# Density, formation energy and volume per atom calculated for crystals of space group Imm2 that contain sulfur

The density, formation energy and volume per atom of 9 crystals of space group Imm2 that contain sulfur are listed in the table below. All values were calculated at the r2SCAN+D3(BJ)-ATM level with the unnamed code.

```
crystal     density (g/cm³)  formation energy (eV/atom)  volume per atom (Å³)
ZnHg2TeS2               6.9                      -0.415                 26.26
W3SnS8                  6.6                      -0.650                 19.47
Mo3SnS8                 4.7                      -0.708                 19.39
Nb3SnS8                 4.4                      -0.959                 20.67
MgZn4S5                 3.7                      -1.160                 19.93
Mg2ZnCd2S5              3.6                      -1.220                 22.78
Mg2Zn2CdS5              3.5                      -1.254                 21.63
Zr3SnS8                 3.9                      -1.299                 22.84
MgZn4S3O2               4.3                      -1.383                 16.14
```

The smallest volume per atom is obtained for MgZn4S3O2, with 16.14 Å³, and the largest for ZnHg2TeS2, with 26.26 Å³. When the density is compared with the volume per atom, no clear pattern emerges.

Density follows directly from the mean atomic mass and the volume per atom: the former, in u, is divided by the latter, in Å³, and the quotient is multiplied by 1.6605 to yield g/cm³. The volume per atom of W3SnS8 and Mo3SnS8 is almost the same (19.47 Å³ and 19.39 Å³), but their density differs clearly (6.6 g/cm³ and 4.7 g/cm³).